The table below lists the maximum atomic spin moment, degree of spin polarisation near the Fermi level and density of states near the Fermi level of 9 crystals of space group C2/m, calculated with PBEsol in VASP 6.6.1. Prior to these calculations, the crystal structures were relaxed with PBE.

| crystal | max. spin moment of an atom (μB) | degree of spin polarisation (%) | DOS within 0.2 eV of the Fermi level (states/eV per atom) |
|---|---|---|---|
| FeNi6Os | 2.9 | 16.99 | 1.159 |
| Cr3Te4 | 3.5 | 86.95 | 0.350 |
| Ni3Pt | 0.7 | 71.80 | 1.631 |
| CoCu2Ag | 1.6 | 62.54 | 0.918 |
| Cr3S4 | 3.1 | 12.46 | 0.402 |
| CrAl8W | 0.9 | 7.00 | 0.433 |
| Co3Cu | 1.7 | 69.16 | 1.051 |
| CoRu | 1.0 | 8.10 | 1.299 |
| Cr3Se4 | 3.4 | 73.50 | 0.339 |

Among these crystals, the density of states near the Fermi level is highest for Ni3Pt (1.631 states/eV per atom) and lowest for Cr3Se4 (0.339 states/eV per atom). Crystals with a higher density of states near the Fermi level tend to have a smaller maximum atomic spin moment, although the relation is not strict. The tendency does not hold for FeNi6Os and CrAl8W. The density of states near the Fermi level is 1.159 states/eV per atom for FeNi6Os and 0.433 states/eV per atom for CrAl8W, but the maximum atomic spin moment of FeNi6Os, 2.9 μB, is larger than the 0.9 μB of CrAl8W. In the sequence Cr3S4 0.402 states/eV per atom, Cr3Se4 0.339 states/eV per atom, Cr3Te4 0.350 states/eV per atom, where only one element changes down a group, the density of states near the Fermi level rises at some steps and falls at others.